**Maximum gap near the Fermi level and maximum atomic spin moment of point defects in crystals that contain aluminium**

Here we have calculated the maximum gap near the Fermi level and maximum atomic spin moment for 8 point defects in crystals that contain aluminium, using PBE+D3 as the method and VASP 6.6.1 as the program, and collected the results in a table. For these calculations we started from crystal structures that had been relaxed with PBEsol.

```
crystal    crystal structure                                                                                                 defect  max. gap near the Fermi level (eV)  max. spin moment of an atom (μB)
AlGaCl6                    –                                                                      Pb-doped, sheet, cell of 32 atoms                                2.60                             0.215
Al5GaN6                 P31m                                                                                                 20% Cd                                2.35                             0.158
Al4SnO8                 C2/m                                                             Al vacancy (4-fold site), cell of 38 atoms                                3.00                             0.445
KAlF4                 P4/mbm                                                                           Al vacancy, cell of 23 atoms                                5.88                             0.724
Al2SeS                     –                                            Al vacancy (next to 1 Al and 3 Se), sheet, cell of 35 atoms                                1.65                             0.066
AlIn3As3P               P3m1                                                             In vacancy (site 1 of 3), cell of 31 atoms                                0.33                             0.251
Al2CS                   P3m1                                                                             Sn-doped, cell of 36 atoms                                1.03                             0.189
GaAlAs2                 P3m1  Al-on-As antisite (next to 3 Al and 1 Ga), −0.8% biaxial strain in the (0001) plane, cell of 36 atoms                                0.22                             0.007
```

Reading down the column, we find that the maximum gap near the Fermi level is largest for the Al vacancy in KAlF4, at 5.88 eV, and smallest for the Al-on-As antisite in GaAlAs2, at 0.22 eV. As a rule of thumb for this table, a larger maximum atomic spin moment mostly comes with a larger maximum gap near the Fermi level, even if not every pair of crystals follows it. An exception can be found in the In vacancy in AlIn3As3P and Al5GaN6 with 20% Cd. With 0.251 μB, the In vacancy in AlIn3As3P has a larger maximum atomic spin moment than Al5GaN6 with 20% Cd with 0.158 μB, yet its maximum gap near the Fermi level (0.33 eV) is smaller than the maximum gap near the Fermi level of Al5GaN6 with 20% Cd (2.35 eV).